## Mean nearest-neighbour distance and formation energy in a set of crystals that contain silicon

Listed below are 11 crystals that contain silicon together with their mean nearest-neighbour distance and formation energy, as obtained from calculations with PET-MAD-S 1.6 in UPET 0.3.1.

| crystal | structure | mean nearest-neighbour distance (Å) | formation energy (eV/atom) |
|---|---|---|---|
| HfSi | Cmcm | 2.694 | −0.45 |
| K6Au2Si5Ge3 | Pm | 2.772 | −0.23 |
| Zr2Si3Ge3C2 | R3m | 2.179 | 0.17 |
| HfTiMoSi6 | P2 | 2.541 | −0.44 |
| Zr3HfSi4C8 | Cm | 1.956 | −0.17 |
| TaSi5Ge4C2 | Pm | 2.124 | 0.26 |
| HfTaV2Si4 | Pmmm | 2.531 | −0.25 |
| BaLaAuSi3 | Amm2 | 2.699 | −0.70 |
| SiGe | P-3m1 | 2.395 | 0.02 |
| Si3Ge5 | Pmm2 | 2.408 | 0.01 |
| TaSi4C5 | Imm2 | 1.912 | −0.17 |

Of all crystals listed, K6Au2Si5Ge3 shows the largest mean nearest-neighbour distance (2.772 Å). At the other end of the range stands TaSi4C5, with 1.912 Å. In general, the mean nearest-neighbour distance is smaller where the formation energy is higher. A counterexample is provided by Zr2Si3Ge3C2 and TaSi4C5. The former has the higher formation energy, 0.17 eV/atom as opposed to −0.17 eV/atom, but the larger mean nearest-neighbour distance, 2.179 Å as opposed to 1.912 Å.

Whether all of these crystals can actually be made is not addressed by calculations of this kind. Several exist only on paper.